# Net spin moment per atom, volume per atom and band gap on the k-point mesh of crystals that contain manganese

For 8 crystals that contain manganese, the net spin moment per atom, volume per atom and band gap on the k-point mesh were calculated with PBE+U using VASP 6.6.1. The results are collected in the following table. A gap below 0.1 eV counts as zero. The column for mean atomic mass requires no calculation, since it is determined by the chemical formula.

\begin{tabular}{lrrrrr}
\hline
crystal & structure & net moment per atom (μB) & volume per atom (Å³) & mean atomic mass (u) & gap on the k-point mesh (eV) \\
\hline
CsMgMnF6 & Imma & 0.000 & 16.1 & 36 & 1.94 \\
CsNa2Mn2F7 & I4/mmm & 0.000 & 15.9 & 35 & 3.77 \\
MnCoCuO4 & Cmcm & 0.143 & 10.8 & 34 & 0.00 \\
MnFeNiO4 & Imma & 0.143 & 10.8 & 33 & 0.25 \\
Li5Mn5Fe2O12 & C2 & 0.167 & 9.7 & 26 & 0.00 \\
MnCu2SiO5 & P4/nmm & 0.334 & 11.0 & 32 & 0.00 \\
Na3LiMn2O6 & P-31m & 0.500 & 10.4 & 23 & 1.82 \\
Ca2Mn3O8 & C2/m & 0.692 & 12.0 & 29 & 1.52 \\
\hline
\end{tabular}

The mean atomic mass and the net spin moment per atom show a broad tendency to run in opposite directions. Crystals with a higher mean atomic mass mostly have a smaller net spin moment per atom. A counterexample is provided by MnCu2SiO5 and Li5Mn5Fe2O12. The former has the higher mean atomic mass, 32 u as opposed to 26 u, but the larger net spin moment per atom, 0.334 μB as opposed to 0.167 μB.